## Computed volume per atom and elastic constant C44 for crystals of space group I4mm that contain silver

This report covers 9 crystals of space group I4mm that contain silver. Their volume per atom and elastic constant C44 were obtained from PET-OMat-S calculations carried out in UPET 0.3.1 and are given in the following table.

| crystal | volume per atom (Å³) | C44 (GPa) |
|---|---|---|
| HfTiAg | 19.082 | 63.2 |
| SrAg2BiP | 24.762 | 17.0 |
| AlNiAg | 14.077 | 68.4 |
| Cu2AgAuSn2 | 18.732 | 31.3 |
| NiCu4Ag2 | 13.341 | 65.2 |
| Al2NiAgRu | 13.924 | 78.2 |
| CoCu3Ag | 12.866 | 66.3 |
| TiCu2AgW | 14.737 | 78.7 |
| YInAg | 23.712 | 29.1 |

The table shows a tendency for the elastic constant C44 to decrease as the volume per atom increases, though not without exceptions. TiCu2AgW and NiCu4Ag2 form an exception: the larger volume per atom belongs to TiCu2AgW (14.737 Å³, compared with 13.341 Å³), whereas its elastic constant C44 (78.7 GPa) is higher than that of NiCu4Ag2 (65.2 GPa). Likewise, Al2NiAgRu has a larger volume per atom than CoCu3Ag (13.924 Å³ and 12.866 Å³, respectively), while the elastic constant C44 of Al2NiAgRu, 78.2 GPa, is higher than the value of 66.3 GPa found for CoCu3Ag. The values of elastic constant C44 are bounded by those of TiCu2AgW and SrAg2BiP, at 78.7 GPa and 17.0 GPa respectively. It should be stated that calculations of this kind do not establish whether all of these crystals can be made, and some of them exist only on paper.